Here are 19 point defects in crystals that contain cobalt with their maximum atomic spin moment and density of states near the Fermi level. These values come from PBEsol calculations run in VASP.

```
crystal      crystal structure                                                       defect  max. spin moment of an atom (μB)  DOS within 0.4 eV of the Fermi level (states/eV per atom)
CoNi3               Cu3Au type                                 Ni vacancy, cell of 31 atoms                             1.739                                                      1.402
YCo5                    P6/mmm                                                     6.67% Fe                             2.503                                                      1.349
MnCoNi6                 P4/mmm  Mn-on-Ni antisite (next to 4 Mn and 8 Ni), cell of 32 atoms                             3.088                                                      1.269
TiTaCo8Cu2                 R3m                                                     4.17% Au                             0.996                                                      1.217
FeCo3                   P4/mmm                                 Fe vacancy, cell of 31 atoms                             2.616                                                      1.171
Co2Ni3Pd                  P3m1             16.7% Zn, −3% biaxial strain in the (0001) plane                             1.723                                                      1.125
Co                         fcc                             C interstitial, cell of 28 atoms                             1.685                                                      1.119
FeCo2                    P-3m1                                                       25% Pt                             2.436                                                      1.104
MnFe6Co                   Amm2            Co-on-Fe antisite (site 4 of 4), cell of 32 atoms                             2.307                                                      1.050
Co5Pd                      R32                                   Ru-doped, cell of 24 atoms                             1.766                                                      1.036
TiTaAl3Co3               P-4m2                          Ti-on-Ta antisite, cell of 32 atoms                             0.126                                                      1.025
MnFeCoNi5               P4/mmm                                   Cr-doped, cell of 32 atoms                             3.205                                                      0.995
Fe8Co3Ni                 Pm-3m                          Ni-on-Co antisite, cell of 24 atoms                             2.701                                                      0.925
ZrTiCoSi2                I-4m2                                   Nb-doped, cell of 25 atoms                             0.625                                                      0.894
CrCo3Si4                    R3   Si vacancy (next to 6 Co, 1 Cr and 6 Si), cell of 31 atoms                             1.402                                                      0.858
Fe2Co3Ag3                 P4mm                                                     12.5% Ni                             2.879                                                      0.852
NbAl2Co                 P4/mmm                                                       25% Hf                             0.350                                                      0.767
FeCo                 CsCl type                                   Ni-doped, cell of 32 atoms                             2.720                                                      0.761
Ba3SrCo4O12                 Pm                                                     12.5% Fe                             1.918                                                      0.407
```

Density of states near the Fermi level and maximum atomic spin moment don't seem to be connected in any obvious way here. In this set, the Ni vacancy in CoNi3 has the highest density of states near the Fermi level, 1.402 states/eV per atom, and Ba3SrCo4O12 with 12.5% Fe the lowest, 0.407 states/eV per atom.